Overview of surface energy and work function for films with (10-10) faces that contain carbon

Below are 14 films with (10-10) faces that contain carbon with their surface energy and work function. All values were calculated with PBEsol in Quantum ESPRESSO 7.5.

```
crystal            crystal structure    film  surface energy (J/m²)  work function (eV)
Ga2InTl3C3(10-10)              P-62m  16.0 Å                    1.0               3.765
MoSiC2(10-10)                 P6_3mc   5.4 Å                    1.8               4.603
Zr2AlC(10-10)               P6_3/mmc   8.5 Å                    2.3               3.836
Ni3C(10-10)                     R-3c   6.5 Å                    2.5               4.904
Zr3C2N(10-10)                 P6_322   9.7 Å                    2.9               3.315
Zr3CN2(10-10)                  P-3m1  11.3 Å                    3.0               3.562
TiNbAlC(10-10)                 P-3m1  10.6 Å                    3.0               3.897
ZrVC2(10-10)                    R-3m   5.4 Å                    3.3               3.883
TaNb2C3(10-10)                 P-3m1  10.9 Å                    3.5               4.110
Ta2NbC3(10-10)                 P-3m1   8.2 Å                    3.6               4.278
Zr2TaC3(10-10)                 P-3m1  11.2 Å                    3.7               3.592
Ta2C(10-10)                CdI2 type   8.0 Å                    3.9               3.775
TiTa2C3(10-10)                 P-3m1  10.8 Å                    4.1               4.369
TiTaC2(10-10)                   R-3m   5.4 Å                    4.2               4.256
```

There is no obvious link between the surface energy and the work function here. If you take the 6 crystals that contain tantalum, their mean surface energy comes to 3.8 J/m², against 2.5 J/m² for the remainder.